Crystals that contain tellurium compared by elastic constant C12, Poisson's ratio and shear modulus

This table collects 15 crystals that contain tellurium together with their elastic constant C12, Poisson's ratio and shear modulus. The values come from calculations with PET-OMAD-S, run in UPET.

```
crystal	structure	C12 (GPa)	Poisson's ratio	shear modulus (GPa)
Mg2Cd4Te3Se3	P3m1	35.9	0.362	12.9
LaTe	rock salt	35.5	0.411	14.8
MgZnTe2	P3m1	32.0	0.332	15.4
La3TeS2	I4/mmm	81.9	0.374	16.1
NbCu3Te4	P-43m	21.3	0.277	17.9
SnPb4Te4Se	R3m	22.5	0.293	20.3
Mg3Zn3TeS5	P3m1	47.5	0.343	20.6
Ge4SnTe2Se3	R3m	24.1	0.267	22.8
CaAgTeF	P4/nmm	42.5	0.325	22.9
Pb2TeS	R-3m	26.0	0.292	23.2
Cd2Sn2TeSe3	P4/mmm	27.0	0.305	24.3
Zn2TeS	P3m1	43.6	0.307	26.1
NaSc2CuTe4	P4/mmm	16.6	0.296	26.4
NaScTeS	R3m	21.9	0.245	26.5
Mg8Te3Se4S	R-3m	33.5	0.239	37.0
```

There is a tendency here: a higher Poisson's ratio usually goes along with a higher elastic constant C12. NaSc2CuTe4 and Mg8Te3Se4S go against this. With 0.296, NaSc2CuTe4 has the higher Poisson's ratio (for Mg8Te3Se4S it is 0.239), but the elastic constant C12 of NaSc2CuTe4, 16.6 GPa, is lower than that of Mg8Te3Se4S, 33.5 GPa. The elastic constant C12 runs from 16.6 GPa for NaSc2CuTe4 up to 81.9 GPa for La3TeS2.